### Computed mean nearest-neighbour distance and maximum zone-centre phonon frequency without LO shift, crystals of two elements

We calculate the mean nearest-neighbour distance and maximum zone-centre phonon frequency without LO shift of 9 crystals of two elements with PET-OMat-S, using UPET 0.3.1, and collect the results in the table below.

```
crystal  structure  mean nearest-neighbour distance (Å)  max. phonon at Γ, no LO shift (cm⁻¹)
ZrHf3         Pmm2                                3.143                                141.99
Ru3W          Pmmm                                2.695                                196.79
LiAu5        F-43m                                2.896                                224.29
VMn      CsCl type                                2.488                                245.85
CrFe3        P-6m2                                2.429                                272.93
CoCu          C2/m                                2.453                                276.28
Fe3Co2        C2/m                                2.449                                292.53
Cr5Ni         Cmmm                                2.439                                302.33
WO3      ReO3 type                                1.929                                620.54
```

In most cases, a higher maximum zone-centre phonon frequency without LO shift goes together with a smaller mean nearest-neighbour distance. Compare Fe3Co2 with CrFe3: Fe3Co2 has the higher maximum zone-centre phonon frequency without LO shift, 292.53 cm⁻¹ against 272.93 cm⁻¹, while its mean nearest-neighbour distance of 2.449 Å is larger than the 2.429 Å of CrFe3.